Calculated mean nearest-neighbour distance and band gap for crystals that contain potassium

Calculations with PBE in VASP 6.6.1 supplied the mean nearest-neighbour distance and band gap for the 18 crystals that contain potassium listed here. Mean atomic masses follow from the chemical formulas and are therefore not computed quantities.

| crystal | structure | mean atomic mass (u) | mean nearest-neighbour distance (Å) | band gap (eV) |
|---|---|---|---|---|
| CsK3Hg4Sb4 | P2/m | 128 | 3.177 | 0.000 |
| KSrAl7Ge | P4mm | 39 | 2.807 | 0.000 |
| KGdMo2O6 | P4/mmm | 48 | 2.134 | 0.000 |
| KCaNbWO6 | F-43m | 45 | 2.149 | 0.000 |
| Rb3K3Au2O2 | P-4m2 | 80 | 2.940 | 0.218 |
| Rb3KPd6Te8 | C2 | 109 | 2.931 | 0.472 |
| K4Na4SiGe3As8 | C2 | 55 | 2.774 | 0.728 |
| RbK3Te4Se | Imm2 | 88 | 3.091 | 0.927 |
| K2TiHgTe4 | I-42m | 105 | 2.909 | 1.094 |
| KNa3Se2 | C2/m | 44 | 2.935 | 1.489 |
| RbKSeBr6 | P4_2/mmc | 76 | 2.870 | 1.706 |
| K3Cr2AgO8 | P-3m1 | 33 | 1.944 | 2.275 |
| KSbP2O8 | R-3 | 29 | 1.703 | 2.947 |
| KScO2 | R-3m | 29 | 2.311 | 3.631 |
| KAlH4 | I-4m2 | 12 | 1.834 | 3.773 |
| CsKBr2 | P4/mmm | 83 | 3.677 | 3.823 |
| KInBP2HO9 | P-1 | 25 | 1.574 | 4.070 |
| RbKHfCl6 | F-43m | 57 | 2.723 | 4.139 |

Crystals with a larger mean nearest-neighbour distance tend, on the whole, to have a higher mean atomic mass as well. The tendency does not hold everywhere. For KNa3Se2, the mean nearest-neighbour distance is 2.935 Å, above the 2.723 Å of RbKHfCl6, but the mean atomic mass of KNa3Se2, 44 u, is lower than that of RbKHfCl6, 57 u. The spread in mean nearest-neighbour distance is bounded by KInBP2HO9, at 1.574 Å, and CsKBr2, at 3.677 Å.